**Calculated maximum gap near the Fermi level and defect formation energy for nitrogen interstitials in crystals that contain nitrogen**

These 6 nitrogen interstitials in crystals that contain nitrogen are listed with their maximum gap near the Fermi level and defect formation energy, which we calculated with PBE in GPAW.

<table>
<tr><th>crystal</th><th>crystal structure</th><th>defect</th><th>max. gap near the Fermi level (eV)</th><th>defect formation energy (eV)</th></tr>
<tr><td>ScAlInN3</td><td>P3m1</td><td>N interstitial, cell of 25 atoms</td><td>0.53</td><td>3.5</td></tr>
<tr><td>Ge2SiN4</td><td>Cc</td><td>N interstitial, cell of 29 atoms</td><td>0.54</td><td>3.7</td></tr>
<tr><td>AlN</td><td>zinc blende</td><td>N interstitial, cell of 55 atoms</td><td>1.09</td><td>7.8</td></tr>
<tr><td>YN</td><td>zinc blende</td><td>N interstitial, cell of 33 atoms</td><td>1.25</td><td>4.8</td></tr>
<tr><td>Si5GeN8</td><td>Pm</td><td>N interstitial, cell of 43 atoms</td><td>1.66</td><td>5.4</td></tr>
<tr><td>Si3N4</td><td>P6_3/m</td><td>N interstitial, cell of 29 atoms</td><td>2.03</td><td>7.1</td></tr>
</table>

Sort by defect formation energy and the maximum gap near the Fermi level mostly climbs along, though a few crystals step out of line. Compare the N interstitial in AlN and the N interstitial in Si5GeN8. The defect formation energy of the N interstitial in AlN is higher (7.8 eV against 5.4 eV), but its maximum gap near the Fermi level is smaller (1.09 eV against 1.66 eV). Looking at maximum gap near the Fermi level, the range runs from 0.53 eV for the N interstitial in ScAlInN3 up to 2.03 eV for the N interstitial in Si3N4.